# Computed density of states near the Fermi level and work function for films with (110) faces

The table lists 6 films with (110) faces with their density of states near the Fermi level and work function. All values come from r2SCAN+SOC calculations run in VASP. The structures were relaxed beforehand. That was done with PBEsol.

| crystal | crystal structure | film | DOS within 0.2 eV of the Fermi level (states/eV per atom) | work function (eV) |
|---|---|---|---|---|
| CoNi(110) | P4/mmm | 8.6 Å | 0.8 | 4.69 |
| ReWMo(110) | – | 9 Å, Re at the surface | 0.8 | 4.95 |
| WMo2(110) | – | 9 Å, Mo at the surface | 0.8 | 4.75 |
| RhPb(110) | CsCl type | 9.4 Å | 0.8 | 4.23 |
| LaPtGe(110) | I4_1md | 4.5 Å | 0.5 | 2.96 |
| LiBi(110) | P4/mmm | 11.8 Å | 0.4 | 3.85 |

The density of states near the Fermi level and the work function tend to move together. A higher density of states near the Fermi level usually comes with a larger work function. There can be exceptions. Compare LaPtGe(110) with LiBi(110). The density of states near the Fermi level is 0.5 states/eV per atom for LaPtGe(110) and 0.4 states/eV per atom for LiBi(110). The work function is 2.96 eV for LaPtGe(110) and 3.85 eV for LiBi(110). So here the trend breaks, since the work function of LaPtGe(110) is smaller. In the table, ReWMo(110) has the largest work function. That value is 4.95 eV. At the other end sits LaPtGe(110), with 2.96 eV.